This table gathers calculated band gaps for 11 crystals that contain zirconium. The calculations were done in GPAW with HSE06@PBE. All structures used here had first been relaxed with r2SCAN. The column with the mean atomic mass needs no calculation, since the formula fixes it.

| crystal | structure | band gap (eV) | mean atomic mass (u) |
|---|---|---|---|
| Ba2ZrPbO6 | P4/mmm | 1.6 | 66.91 |
| Zr2Si3C5 | P3m1 | 1.7 | 32.68 |
| ZrHfGe2O6 | P4mm | 2.5 | 51.10 |
| KSrZrNbO6 | P4/nmm | 3.0 | 40.68 |
| Cs2ZrI3Br3 | R3m | 3.3 | 108.61 |
| ZrGe2S2O4 | P1 | 3.7 | 40.51 |
| ZrHfPb2O6 | Imm2 | 3.7 | 78.01 |
| SrZrO3 | P4/mbm | 5.1 | 45.37 |
| BaZr2PbO6 | Amm2 | 5.2 | 62.30 |
| ZrHf2O6 | P-3m1 | 5.5 | 60.47 |
| ZrHfO4 | C2/m | 6.0 | 55.62 |

ZrHfO4 has the largest band gap here, 6.0 eV, while Ba2ZrPbO6 has the smallest band gap, 1.6 eV. Sorting by mean atomic mass leaves the band gap without a clear pattern.